The Poisson's ratio, density, elastic constant C44 and bulk modulus of crystals of space group Fm-3m

The 6 crystals of space group Fm-3m in the following table are characterised by their Poisson's ratio, density, elastic constant C44 and bulk modulus, each value being the result of a calculation with PBE+D3 in CP2K 2026.2.

\begin{tabular}{lrrrr}
\hline
crystal & Poisson's ratio & density (g/cm³) & C44 (GPa) & bulk modulus (GPa) \\
\hline
Li3Pb & 0.2161 & 5.2 & 34.76 & 27.2 \\
Li3Ga & 0.2308 & 2.4 & 32.49 & 26.2 \\
Li3In & 0.2497 & 3.2 & 28.04 & 24.6 \\
Li3Zn & 0.3180 & 2.3 & 19.33 & 22.1 \\
Cs2InAgBr6 & 0.3241 & 4.6 & 11.87 & 26.4 \\
Cs2AgSbBr6 & 0.3100 & 4.5 & 10.42 & 26.5 \\
\hline
\end{tabular}

The bulk moduli range from 22.1 GPa for Li3Zn up to 27.2 GPa for Li3Pb. The bulk modulus broadly follows the density, so that crystals whose density is higher tend to have a bulk modulus that is higher too. Compare Li3In and Li3Ga. Although the density of Li3In is higher (3.2 g/cm³ against 2.4 g/cm³), its bulk modulus (24.6 GPa) is lower than the 26.2 GPa of Li3Ga.